**Films with (110) faces: computed electron affinity and band gap**

The calculations covered 12 films with (110) faces. They were done in CP2K 2026.2 with PBE+D3(BJ). The table records the electron affinity and band gap for each. The crystal structures had been relaxed with PBE before these calculations.

```
crystal        crystal structure    film  electron affinity (eV)  band gap (eV)
SrCa2F6(110)                Immm   9.8 Å                   1.296            6.5
SiO2(110)                    I-4   6.3 Å                   4.745            3.4
CsKSnCl6(110)              F-43m   7.4 Å                   4.529            2.7
CsH(110)               CsCl type  10.9 Å                   0.582            2.2
SrS(110)               rock salt  12.9 Å                   1.931            2.2
Cs2PbCl6(110)              Fm-3m   7.7 Å                   5.573            1.8
Ba2S3(110)                I4_1md   6.5 Å                   2.317            1.7
AgGaS2(110)                I-42d   8.2 Å                   4.392            1.6
GaN(110)             zinc blende   9.7 Å                   4.281            1.4
InP(110)             zinc blende   8.4 Å                   4.045            1.2
GaAs(110)            zinc blende  16.3 Å                   4.058            0.7
GaSb(110)            zinc blende   8.8 Å                   3.994            0.5
```

We looked for a link between band gap and electron affinity. The table showed none that was clear. The largest band gap belonged to SrCa2F6(110). It came to 6.5 eV. The smallest belonged to GaSb(110), at 0.5 eV.